This table contains 15 point defects in crystals that contain tin. Their gap between filled and empty levels and defect formation energy were not taken from experiment but calculated with LDA in the unnamed plane-wave code.

| crystal | crystal structure | defect | gap between filled and empty levels (eV) | defect formation energy (eV) |
|---|---|---|---|---|
| GeSnSeS3 | C2/m | Cu interstitial, cell of 25 atoms | 0.000 | -0.57 |
| SnPbSeS | – | S-on-Se antisite, sheet, cell of 36 atoms | 1.138 | -0.30 |
| SiGe2SnO8 | C2/m | Sn-on-Ge antisite, cell of 36 atoms | 2.342 | 0.56 |
| Si7Ge8Sn | F-43m | H interstitial, cell of 33 atoms | 0.000 | 1.06 |
| HfSi2GeSn2N8 | Pm | N vacancy (site 1 of 8), cell of 27 atoms | 0.000 | 1.59 |
| SiSn3C4 | P-43m | Sn-on-Si antisite, cell of 32 atoms | 1.583 | 1.82 |
| TiSnS4 | I-4 | Sn vacancy, cell of 29 atoms | 0.660 | 2.07 |
| Si7SnC8 | F-43m | C vacancy (next to 3 Si and 1 Sn), cell of 31 atoms | 0.000 | 2.17 |
| Tl4GeSnF12 | P-3m1 | Tl interstitial, cell of 37 atoms | 0.000 | 2.19 |
| Si3SnC4 | P-43m | Si-on-C antisite, cell of 64 atoms | 1.014 | 2.93 |
| Si11Sn | R3 | Si vacancy (site 7 of 7), cell of 23 atoms | 0.000 | 3.61 |
| Ba2TiSnO6 | Fm-3m | Sn-on-Ti antisite, cell of 40 atoms | 2.888 | 4.96 |
| Sr2HfSnO6 | C2/m | O vacancy (4-fold site), cell of 29 atoms | 2.576 | 5.12 |
| BaSrTiSnO6 | Pmm2 | O vacancy (next to 1 Ti), cell of 29 atoms | 0.000 | 6.51 |
| Hf2SiSnO8 | I-4m2 | Hf vacancy (4-fold site), cell of 23 atoms | 0.000 | 18.11 |

When the crystals are ordered by gap between filled and empty levels, the values of the defect formation energy show no clear trend. The highest defect formation energy in the table is found for the Hf vacancy in Hf2SiSnO8 (18.11 eV), the lowest for the Cu interstitial in GeSnSeS3 (-0.57 eV). All defects are treated as neutral. Their energies refer to atoms exchanged with the pure elements.